A table of shear modulus, minimum optical phonon frequency and volume per atom for crystals that contain phosphorus

Below you will find 19 crystals that contain phosphorus, together with their shear modulus, minimum optical phonon frequency and volume per atom. These numbers were calculated using CP2K and LDA.

\begin{tabular}{lrrrr}
\hline
crystal & structure & shear modulus (GPa) & min. optical phonon at Γ (cm⁻¹) & volume per atom (Å³) \\
\hline
In4SbAsP2 & P-42m & 27.5 & 48.74 & 27.668 \\
GaIn2SbP2 & P3m1 & 33.8 & 43.33 & 25.817 \\
ZnPbAsP & P3m1 & 25.9 & 39.20 & 23.742 \\
In2AsP & I-42d & 30.6 & 55.64 & 26.218 \\
Al4SbAsP2 & Pmm2 & 42.6 & 71.96 & 22.462 \\
In4Sb3P & P-43m & 24.1 & 42.08 & 31.355 \\
B3PN2 & I-4m2 & 266.4 & 361.05 & 7.444 \\
Al2InAsP2 & P3m1 & 40.3 & 56.05 & 22.339 \\
AlInP2 & P-4m2 & 40.4 & 99.55 & 22.276 \\
ZnSnAsP & P3m1 & 34.7 & 50.80 & 22.906 \\
Al4AsP3 & I-42m & 47.7 & 124.76 & 20.552 \\
Ga7AsP6 & R3m & 54.8 & 44.46 & 20.055 \\
Al3As2P & Imm2 & 45.0 & 96.25 & 21.516 \\
In3SbP2 & P3m1 & 27.3 & 35.34 & 27.691 \\
In2PBr & Pmn2\_1 & 12.2 & 30.35 & 28.110 \\
In4Sb2AsP & I-4 & 25.9 & 45.21 & 29.754 \\
Al2InSbP2 & I-4m2 & 37.8 & 69.80 & 24.183 \\
In3AsP2 & Imm2 & 32.0 & 57.12 & 25.772 \\
Ga4SbAsP2 & P-42m & 46.3 & 71.07 & 22.210 \\
\hline
\end{tabular}

The shear modulus ranges from 12.2 GPa for In2PBr up to 266.4 GPa for B3PN2. In most cases, a crystal whose shear modulus is higher has a smaller volume per atom. Compared with ZnPbAsP, In2AsP has the higher shear modulus (30.6 GPa against 25.9 GPa), yet its volume per atom of 26.218 Å³ is larger than the 23.742 Å³ of ZnPbAsP. Measured volumes are usually slightly larger than those from LDA, so its densities tend to be slightly too high. Whether every one of these crystals can be made is not something these calculations reveal, and some exist only on paper.